Calculated minimum direct gap, electron affinity and ionisation energy for films with (111) faces

Here we look at 15 films with (111) faces. Their minimum direct gap, electron affinity and ionisation energy were calculated with HSE06@PBE, using GPAW, and are given in the table. For the crystal structures we relied on a previous relaxation done with PBE.

| crystal | crystal structure | film | minimum direct gap (eV) | electron affinity (eV) | ionisation energy (eV) |
|---|---|---|---|---|---|
| C(111) | diamond | 18.6 Å, H-capped | 3.3 | 0.710 | 3.967 |
| CsRbS(111) | – | 9 Å, Cs at the surface | 2.6 | 0.839 | 3.194 |
| Li2O(111) | antifluorite | 16.0 Å | 4.3 | 0.904 | 5.222 |
| SrF2(111) | fluorite | 13.5 Å | 8.4 | 1.136 | 9.475 |
| SrH2(111) | fluorite | 13.5 Å | 3.8 | 2.345 | 4.683 |
| RbNaS(111) | – | 9 Å, Na at the surface | 2.7 | 2.347 | 4.871 |
| Mg2Ge(111) | antifluorite | 3.7 Å | 1.1 | 2.685 | 3.783 |
| PbF2(111) | fluorite | 3.5 Å | 5.9 | 3.065 | 8.089 |
| Rb2TeCl6(111) | Fm-3m | 6.1 Å | 3.8 | 3.162 | 6.742 |
| Si(111) | diamond | 15.8 Å, H-capped | 2.3 | 3.567 | 5.071 |
| Cs2SnCl6(111) | Fm-3m | 18.6 Å | 4.0 | 3.844 | 7.879 |
| Tl2SnCl6(111) | Fm-3m | 11.9 Å | 3.9 | 4.449 | 8.260 |
| Si4Cl(111) | – | 13 Å, H-capped, Cl at the surface | 2.3 | 4.584 | 6.111 |
| CdF2(111) | fluorite | 12.7 Å | 5.4 | 4.898 | 9.972 |
| Cs2SnI6(111) | Fm-3m | 20.9 Å | 1.1 | 5.229 | 6.342 |

Most of the time, the crystals whose ionisation energy is higher are also the ones whose minimum direct gap is larger. Cs2SnI6(111) and C(111) depart from this pattern. The ionisation energy is higher for Cs2SnI6(111) (6.342 eV) than for C(111) (3.967 eV), yet the minimum direct gap of Cs2SnI6(111), at 1.1 eV, is smaller than the 3.3 eV found for C(111). We split the table into the 3 crystals that contain fluorine and the others. The mean minimum direct gap is 6.6 eV for the first group and 2.9 eV for the second.